**Crystals of space group Cm: effective hole mass and minimum direct gap**

Using GPAW and the LDA method, we computed the effective hole mass and minimum direct gap for 8 crystals of space group Cm, and the table gathers them in one place. The mean atomic mass was not computed in the calculations but derived from the formula.

| crystal | hole mass (mₑ) | minimum direct gap (eV) | mean atomic mass (u) |
|---|---|---|---|
| GaAlSb2 | 0.116 | 0.31 | 85 |
| Cs2Pb2Br3Cl3 | 0.177 | 1.43 | 103 |
| Si7Ge3 | 0.186 | 0.80 | 41 |
| Cs2Cd2Sb2SeS5 | 0.614 | 1.27 | 81 |
| YSc3InN5 | 0.632 | 1.24 | 41 |
| Cs2Zn2Sb2SeS5 | 0.858 | 0.96 | 73 |
| Ge4SN4O | 2.120 | 2.78 | 39 |
| Ta2O5 | 2.219 | 3.15 | 63 |

The minimum direct gap and the effective hole mass are broadly linked, in that crystals with a larger minimum direct gap mostly show a larger effective hole mass. The tendency does not hold everywhere. Compared with Cs2Zn2Sb2SeS5, Cs2Pb2Br3Cl3 has a larger minimum direct gap (1.43 eV against 0.96 eV) but a smaller effective hole mass (0.177 mₑ against 0.858 mₑ).